## Computed band gaps for crystals that contain oxygen

I computed the band gaps for 6 crystals that contain oxygen with PBEsol, using FLEUR, and collect the results in the following table. Before these calculations, I relaxed the crystal structures with r2SCAN. Unlike the other columns, the mean atomic mass comes from the formula and not from any calculation.

| crystal | mean atomic mass (u) | band gap (eV) |
|---|---|---|
| ScAlO3 (R3c) | 24.0 | 4.7 |
| ZnSiO3 (Imm2) | 28.3 | 2.6 |
| Ga2O3 (C2/m) | 37.5 | 2.3 |
| Ta2O5 (Cmmm) | 63.1 | 2.2 |
| HfO2 (Pca2_1) | 70.2 | 4.4 |
| Sb2SeO2 (I4/mmm) | 70.9 | 0.0 |

I find the largest band gap for ScAlO3 (4.7 eV) and the smallest for Sb2SeO2 (0.0 eV). In most cases, the crystal with the higher mean atomic mass has the smaller band gap. One counterexample is HfO2 compared with Ga2O3. Its mean atomic mass is higher (70.2 u versus 37.5 u), while its band gap is larger (4.4 eV versus 2.3 eV).

With PBEsol, calculated band gaps usually come out smaller than measured values.